### Crystals of space group Amm2 that contain oxygen: calculated minimum optical phonon frequency, density, maximum zone-centre phonon frequency without LO shift and volume per atom

I ran SevenNet-0 calculations in SevenNet 0.13.0 for 8 crystals of space group Amm2 that contain oxygen, and the table below gives the minimum optical phonon frequency, density, maximum zone-centre phonon frequency without LO shift and volume per atom that came out of them.

```
crystal	min. optical phonon at Γ (cm⁻¹)	density (g/cm³)	max. phonon at Γ, no LO shift (cm⁻¹)	volume per atom (Å³)
CeGd3O4	56	7.20	326.78	19.5
KYCu2O4	-148	4.79	620.59	13.8
Hf3NbO8	57	9.33	622.30	11.2
Hf2SnPbO6	-47	8.90	742.61	14.5
KScZr2O6	-57	4.12	771.82	14.6
KScHf2O6	-44	6.36	786.69	14.0
Li2NbSbO6	51	3.59	858.45	15.0
Na2TaNbO6	29	4.01	867.46	17.2
```

The maximum zone-centre phonon frequency without LO shift and the density broadly run against each other here, so that a higher maximum zone-centre phonon frequency without LO shift usually comes with a lower density. Not every pair fits, though. Hf3NbO8 has a maximum zone-centre phonon frequency without LO shift of 622.30 cm⁻¹ and CeGd3O4 one of 326.78 cm⁻¹, so Hf3NbO8 is the one with the higher maximum zone-centre phonon frequency without LO shift, and still its density of 9.33 g/cm³ is higher than the 7.20 g/cm³ of CeGd3O4.

With a maximum zone-centre phonon frequency without LO shift of 620.59 cm⁻¹, KYCu2O4 is almost level with Hf3NbO8 at 622.30 cm⁻¹, but the density is 4.79 g/cm³ for KYCu2O4 and 9.33 g/cm³ for Hf3NbO8. Of all the crystals in the table, Na2TaNbO6 has the highest maximum zone-centre phonon frequency without LO shift, at 867.46 cm⁻¹, while CeGd3O4 has the lowest, at 326.78 cm⁻¹. Negative values in the phonon table are imaginary frequencies rather than real ones. Wherever they turn up, the structure cannot be stable in this form.